Formation energy, band gap and mean nearest-neighbour distance computed for crystals of space group P-6m2 that contain oxygen

We calculated the formation energy, band gap and mean nearest-neighbour distance of 7 crystals of space group P-6m2 that contain oxygen with LDA, using VASP 6.6.1. The results are listed below.

| crystal | formation energy (eV/atom) | band gap (eV) | mean nearest-neighbour distance (Å) |
|---|---|---|---|
| In2CO | -0.2040 | 0.00 | 2.215 |
| In4SeSO4 | -1.3762 | 0.00 | 2.295 |
| In2CdGeO6 | -1.6295 | 0.00 | 1.978 |
| Sc2CO | -1.9660 | 0.00 | 2.156 |
| TiIn2NiO6 | -2.1043 | 0.00 | 1.937 |
| Lu2GaInO6 | -2.9762 | 2.07 | 2.033 |
| LaYO3 | -3.6161 | 1.65 | 2.304 |

The formation energy and the band gap tend to move in opposite directions: a higher formation energy usually comes with a smaller band gap. The tendency does not hold for Lu2GaInO6 and LaYO3. Although Lu2GaInO6 has a higher formation energy (-2.9762 eV/atom against -3.6161 eV/atom), its band gap of 2.07 eV is larger than the 1.65 eV of LaYO3. In2CO has the highest formation energy in the table, -0.2040 eV/atom, and LaYO3 has the lowest formation energy, -3.6161 eV/atom. These results say nothing about whether each crystal can actually be made, and some are known only from calculations.